For 9 crystals that contain calcium, the band gap and effective hole mass were calculated with TASK using GPAW 26.7.0, and the results are collected in the table. All structures used here had first been relaxed with HSE06. Unlike the other columns, the mean atomic mass did not come from the calculations. It followed directly from the formula.

| crystal | structure | band gap (eV) | hole mass (mₑ) | mean atomic mass (u) |
|---|---|---|---|---|
| CaMgPb2P4 | I-4 | 1.324 | 0.49 | 75 |
| CaPbP2 | I-42d | 1.533 | 0.81 | 77 |
| CaAu2SiS4 | I222 | 2.698 | 0.67 | 74 |
| Ca5TeSe4 | I4/m | 3.260 | 0.49 | 64 |
| CaMnF6 | Fm-3m | 3.272 | 3.12 | 26 |
| Ca2SnO4 | I4/mmm | 4.879 | 1.30 | 38 |
| Ca2HfO4 | I4/mmm | 4.938 | 1.44 | 46 |
| Sr3CaO4 | Pm-3m | 4.953 | 1.05 | 46 |
| SrCaO2 | R-3m | 5.039 | 1.19 | 40 |

On the whole, the mean atomic mass was lower where the effective hole mass was larger, although the tendency was not strict. The tendency did not hold for CaPbP2 and Ca5TeSe4. Although the effective hole mass of CaPbP2 was larger (0.81 mₑ, compared with 0.49 mₑ), its mean atomic mass came out higher (77 u, compared with 64 u).